## Crystals of space group R-3m, mean nearest-neighbour distance, basal-plane product of resistivity and mean free path and density of states near the Fermi level

I ran r2SCAN calculations in the unnamed code on 16 crystals of space group R-3m to get their mean nearest-neighbour distance, basal-plane product of resistivity and mean free path and density of states near the Fermi level. The table gives the results. Mean atomic masses follow from the formulas and are given here only for comparison.

```
crystal   mean nearest-neighbour distance (Å)  basal-plane product of resistivity and mean free path (×10⁻¹⁶ Ω m²)  mean atomic mass (u)  DOS within 0.2 eV of the Fermi level (states/eV per atom)
TiNiSi4                                2.3540                                                               24.249                 36.48                                                        0.3
Ca2N                                   2.4184                                                               22.336                 31.39                                                        0.3
Ta3C2                                  2.1892                                                               17.598                113.37                                                        0.3
Mg2Ni3P                                2.4113                                                               16.770                 42.61                                                        0.5
Hf2AlN                                 2.4150                                                               16.370                 99.49                                                        0.3
Hf2Al3Ni                               2.6810                                                               15.855                 82.77                                                        0.7
CoPdO2                                 1.9193                                                               15.520                 49.34                                                        0.1
Ta2Al3Co                               2.5921                                                               15.076                 83.63                                                        0.8
Ti3Mo2                                 2.6411                                                               11.052                 67.10                                                        1.2
Ta2W3                                  2.7502                                                               10.572                182.68                                                        0.4
CdAg2                                  2.9186                                                               10.347                109.38                                                        0.3
Nb2W3                                  2.7596                                                                9.529                147.47                                                        0.4
Au                                     2.8898                                                                8.306                196.97                                                        0.3
W3N2                                   2.1709                                                                5.682                115.91                                                        0.5
Pt                                     2.7538                                                                3.811                195.08                                                        1.7
RhIr                                   2.7000                                                                3.575                147.56                                                        1.1
```

The basal-plane product of resistivity and mean free path ranges from 3.575 ×10⁻¹⁶ Ω m² for RhIr to 24.249 ×10⁻¹⁶ Ω m² for TiNiSi4. I see the mean atomic mass and the basal-plane product of resistivity and mean free path moving in opposite directions in most cases: a crystal with a higher mean atomic mass usually has a smaller basal-plane product of resistivity and mean free path. Ta3C2 does not fit this: its mean atomic mass is higher than that of Ti3Mo2 (113.37 u against 67.10 u), yet its basal-plane product of resistivity and mean free path is larger (17.598 ×10⁻¹⁶ Ω m² against 11.052 ×10⁻¹⁶ Ω m²). Ta2W3 and W3N2 likewise break the pattern. Of the two, Ta2W3 has the higher mean atomic mass, 182.68 u against 115.91 u for W3N2. Even so, the basal-plane product of resistivity and mean free path I obtained for Ta2W3, 10.572 ×10⁻¹⁶ Ω m², is larger than the 5.682 ×10⁻¹⁶ Ω m² of W3N2.